## Table: volume per atom, effective hole mass and minimum direct gap for crystals of space group C2/m

The table below lists the volume per atom, effective hole mass and minimum direct gap of 11 crystals of space group C2/m, all calculated with PBEsol in VASP. These results don't settle whether each crystal can be made. Some of them have only ever existed on paper.

```
crystal     volume per atom (Å³)  hole mass (mₑ)  minimum direct gap (eV)
LiAu7O4                   16.467            0.24                     0.44
LaAlAg2O4                 14.721            0.84                     1.72
Li2LuBiS4                 19.814            0.83                     2.37
Cs2CuAuO2                 27.433            0.55                     1.23
CaMg2Hg3O6                14.489            1.25                     2.33
CaCd2C3N6                 13.455            1.35                     2.78
Y5ScTa2O14                12.651            2.45                     3.45
BiS2                      23.163            0.30                     1.20
YCO                       13.841            2.29                     2.94
Sc2Al2InN5                10.382            0.60                     1.94
TiSiO4                     9.989            1.97                     2.74
```

On the whole, the volume per atom and the effective hole mass move in opposite directions: a larger volume per atom tends to come with a smaller effective hole mass. CaMg2Hg3O6 and Sc2Al2InN5 go the other way. Although the volume per atom of CaMg2Hg3O6 (14.489 Å³) is larger than that of Sc2Al2InN5 (10.382 Å³), the effective hole mass of CaMg2Hg3O6 (1.25 mₑ) is larger than that of Sc2Al2InN5 (0.60 mₑ). Cs2CuAuO2 comes out with the largest volume per atom, at 27.433 Å³, while TiSiO4 has the smallest volume per atom, at 9.989 Å³.